### A table of point defects in crystals that contain aluminium with their distance to the site's neighbours and change in volume per atom

Let us work through a set of 14 point defects in crystals that contain aluminium. Their distance to the site's neighbours and change in volume per atom were calculated with UPET 0.3.1 at the PET-MAD-S 1.6 level and are listed below.

| crystal | crystal structure | defect | mean distance to neighbours (Å) | change in volume (%) |
|---|---|---|---|---|
| AlGaIn2N4 | P3m1 | Si-doped, cell of 32 atoms | 1.8418 | −0.87 |
| AlInSbP | R3m | Si-doped, cell of 28 atoms | 2.5337 | 0.63 |
| AlNi | CsCl type | Pd-doped, cell of 32 atoms | 2.5769 | 0.48 |
| Sr3AlAs3 | Cmce | Hg-doped, cell of 28 atoms | 2.6917 | 1.45 |
| InAlSb2 | P-4m2 | Sn-doped, cell of 32 atoms | 2.7111 | 0.13 |
| Al2CuRu | P4/mmm | Si-doped, cell of 32 atoms | 2.7273 | −0.47 |
| Sc4AlN5 | Immm | 20% Ge | 2.7304 | 19.83 |
| AlIn5Sb6 | Pmm2 | Sn-doped, cell of 24 atoms | 2.7331 | 0.08 |
| Al2NiCu | P4/mmm | Cd-doped, cell of 32 atoms | 2.7874 | 2.92 |
| TiAlNiRu | P4mm | 25% Sc | 2.8118 | 1.72 |
| Al9CuAg2 | P4/mmm | Si-doped, cell of 48 atoms | 2.8210 | −0.24 |
| Nb3Al | Pm-3n | 12.5% Zn | 2.8992 | −0.28 |
| NbAlMo2 | Ama2 | 25% Ti | 2.9118 | −0.82 |
| Ti3Al | P6_3/mmc | Sc-doped, cell of 24 atoms | 2.9246 | 1.42 |

Comparing distance to the site's neighbours with change in volume per atom, we find no clear relation between the two in this table. Compare Hg-doped Sr3AlAs3 and Sc4AlN5 with 20% Ge. Their distance to the site's neighbours is nearly the same (2.6917 Å and 2.7304 Å), but their change in volume per atom differs clearly: 1.45 % against 19.83 %.